The table below lists the estimated Vickers hardness and transverse speed of sound of 7 crystals that contain silicon, as calculated with PBE in CP2K.

| crystal | structure | estimated Vickers hardness (GPa) | transverse speed of sound (km/s) |
|---|---|---|---|
| SiC | wurtzite | 28.9 | 7.753 |
| SiSnC2 | I-42d | 19.7 | 4.928 |
| Si7Ge | P-43m | 9.4 | 4.810 |
| SiGe | I-4m2 | 8.3 | 3.820 |
| Si7Sn | P-43m | 8.3 | 4.299 |
| Si2Ge3Sn | I-4m2 | 6.9 | 3.209 |
| Si2Ge3Sn | Imm2 | 6.9 | 3.207 |

Splitting the table into the 4 crystals that contain germanium and the remainder gives mean estimated Vickers hardnesses of 7.9 GPa and 19.0 GPa, respectively. As a rule, those crystals whose transverse speed of sound is higher also have an estimated Vickers hardness that is higher.